Using the unnamed code, we computed the formation energy and density of states near the Fermi level of 11 crystals that contain tin at the HSE06 level. The results are listed in the table.

| crystal | structure | formation energy (eV/atom) | DOS within 0.2 eV of the Fermi level (states/eV per atom) |
|---|---|---|---|
| GeSnP2 | I-42d | 0.1988 | 0.09 |
| Cu2AgSn | Amm2 | 0.0152 | 0.23 |
| CuAgSn | R-3m | 0.0746 | 0.23 |
| MgSn2As2 | R-3m | -0.2452 | 0.24 |
| MgSn2P2 | R-3m | -0.2221 | 0.25 |
| InAg6Sn | P-6m2 | -0.0515 | 0.27 |
| ZrSn2 | Cmcm | -0.4524 | 0.28 |
| InAuSn | half-Heusler | -0.1753 | 0.29 |
| NiAgPd4Sn2 | Pmmm | -0.4434 | 0.30 |
| Pt7Sn | Fm-3m | -0.2609 | 0.88 |
| Nb3Sn | Pm-3n | -0.2687 | 1.18 |

- A higher density of states near the Fermi level is, for most of the crystals, accompanied by a lower formation energy.
- Comparing Pt7Sn and ZrSn2 shows a deviation from this behaviour, since Pt7Sn combines a higher density of states near the Fermi level (0.88 states/eV per atom against 0.28 states/eV per atom) with a formation energy that is higher (-0.2609 eV/atom against -0.4524 eV/atom).
- With a density of states near the Fermi level of 1.18 states/eV per atom, Nb3Sn stands at the upper end of the range, while GeSnP2, at 0.09 states/eV per atom, marks the lower end.